**Summary of transverse speed of sound, longitudinal speed of sound and isotopically pure lattice thermal conductivity at 300 K for crystals that contain beryllium**

For 13 crystals that contain beryllium we calculated the transverse speed of sound, longitudinal speed of sound and isotopically pure lattice thermal conductivity at 300 K with PBEsol, running VASP 6.6.1, and the results are summarised below.

| crystal | structure | transverse speed of sound (km/s) | longitudinal speed of sound (km/s) | lattice thermal conductivity at 300 K, single isotopes (W/(m K)) |
|---|---|---|---|---|
| BeHgS2 | P3m1 | 2.227 | 4.3 | 2.7 |
| MgBeSe2 | P3m1 | 2.495 | 4.9 | 16.5 |
| Be4Te3Se | P-4m2 | 2.939 | 4.9 | 66.3 |
| Be4Te3Se | P-43m | 2.945 | 4.9 | 74.1 |
| ZnBeSe2 | P-4m2 | 2.775 | 5.0 | 25.6 |
| Be4Te3S | P-43m | 3.101 | 5.2 | 43.4 |
| MgBeCdS3 | P3m1 | 2.438 | 5.3 | 6.2 |
| MgBe3Se4 | P-43m | 2.932 | 5.4 | 32.2 |
| Be4TeSe3 | P-43m | 3.288 | 5.5 | 88.1 |
| CaBe2As2 | P-3m1 | 3.483 | 5.9 | 28.7 |
| Zn2BeS3 | P3m1 | 3.285 | 6.1 | 24.5 |
| ZnBeS2 | Pmc2_1 | 3.649 | 6.5 | 25.5 |
| BeO | zinc blende | 7.130 | 11.8 | 428.6 |

Crystals with a higher transverse speed of sound tend to have a higher longitudinal speed of sound as well. Compare Be4Te3Se (P-4m2) and MgBeCdS3: 2.939 km/s against 2.438 km/s for the transverse speed of sound, but 4.9 km/s against 5.3 km/s for the longitudinal speed of sound, so the longitudinal speed of sound of Be4Te3Se (P-4m2) is lower despite its higher transverse speed of sound.